# Crystals that contain mercury and their maximum zone-centre phonon frequency without LO shift and volume per atom

So far, 16 crystals that contain mercury have been calculated with SevenNet-0 in SevenNet 0.13.0, and their maximum zone-centre phonon frequency without LO shift and volume per atom are listed in the table. Mean atomic masses were taken from the formulas, not from the calculations. These calculations leave open whether all the crystals can be made, and some are known only on paper.

| crystal | mean atomic mass (u) | max. phonon at Γ, no LO shift (cm⁻¹) | volume per atom (Å³) |
|---|---|---|---|
| ScHgF4 (R-3m) | 54 | 467 | 14.7 |
| HgPbO3 (Cmcm) | 91 | 475 | 14.8 |
| LiHg5O3F5 (R3m) | 82 | 458 | 16.2 |
| Cu7HgTe2S6 (P3m1) | 68 | 330 | 20.3 |
| TaHg3 (Cu3Au type) | 196 | 122 | 20.8 |
| Zr3Hg (Pm-3n) | 119 | 147 | 22.1 |
| Zn6Hg2SeS7 (P3m1) | 69 | 302 | 22.2 |
| Zn3HgSe2S2 (P3m1) | 77 | 292 | 23.6 |
| Ag2HgGeSe2S2 (Fmm2) | 89 | 327 | 25.8 |
| InHg (R-3m) | 158 | 68 | 27.4 |
| MgHg3Se2S2 (Amm2) | 106 | 279 | 28.0 |
| Au2HgSiTe4 (I-42m) | 142 | 295 | 32.0 |
| Hg4TeSe3 (P3m1) | 146 | 155 | 32.4 |
| Ag2HgSiTe4 (I-42m) | 119 | 314 | 32.5 |
| Hg6Te3SeS2 (P31m) | 144 | 226 | 32.6 |
| Cd2Hg2Te3Se (Pmm2) | 136 | 149 | 35.1 |

- As a rule, a higher maximum zone-centre phonon frequency without LO shift goes along with a lower mean atomic mass in this table.
- The trend does not hold for HgPbO3 and Zn6Hg2SeS7. Although HgPbO3 has the higher maximum zone-centre phonon frequency without LO shift (475 cm⁻¹ against 302 cm⁻¹), its mean atomic mass is higher: 91 u against 69 u.
- Similar maximum zone-centre phonon frequencies without LO shift do not mean similar mean atomic masses, as Zn3HgSe2S2 and Au2HgSiTe4 show with 292 cm⁻¹ and 295 cm⁻¹ against 77 u and 142 u.